### Net spin moment per atom and density of states near the Fermi level of crystals that contain iron

Calculations with PBE, run in GPAW 26.7.0, supply the net spin moment per atom and density of states near the Fermi level of the 10 crystals that contain iron in the table. The structures we use had previously been relaxed with a different method, rev-vdW-DF2.

```
crystal	structure	net moment per atom (μB)	DOS within 0.2 eV of the Fermi level (states/eV per atom)
NbFeTe4	P2/m	0.116	0.5
TaFeSe4	P-6m2	0.264	0.7
FeSbSe4	P-6m2	0.313	0.6
Fe2PCl	P4mm	1.083	0.6
ZnFeSe2	P-4m2	0.985	0.8
FeCl2	P-3m1	1.333	0.9
FeCl2	CdI2 type	1.333	0.9
NbFeTe2Se2	P2/m	0.173	0.7
NbFeSe2S2	P2/m	0.132	0.5
FeNiSe2	P-4m2	0.391	0.8
```

A mean net spin moment per atom of 1.250 μB characterizes the 3 crystals that contain chlorine, while the remaining crystals average 0.339 μB. Crystals with a higher density of states near the Fermi level tend to have a larger net spin moment per atom as well. One exception involves TaFeSe4 and Fe2PCl. Although TaFeSe4 has the higher density of states near the Fermi level, with 0.7 states/eV per atom against 0.6 states/eV per atom, its net spin moment per atom of 0.264 μB is smaller than that of Fe2PCl, 1.083 μB. The comparison of NbFeTe2Se2 with FeSbSe4 gives a further counterexample. Here NbFeTe2Se2 has the higher density of states near the Fermi level (0.7 states/eV per atom against 0.6 states/eV per atom), and its net spin moment per atom nonetheless is smaller (0.173 μB against 0.313 μB).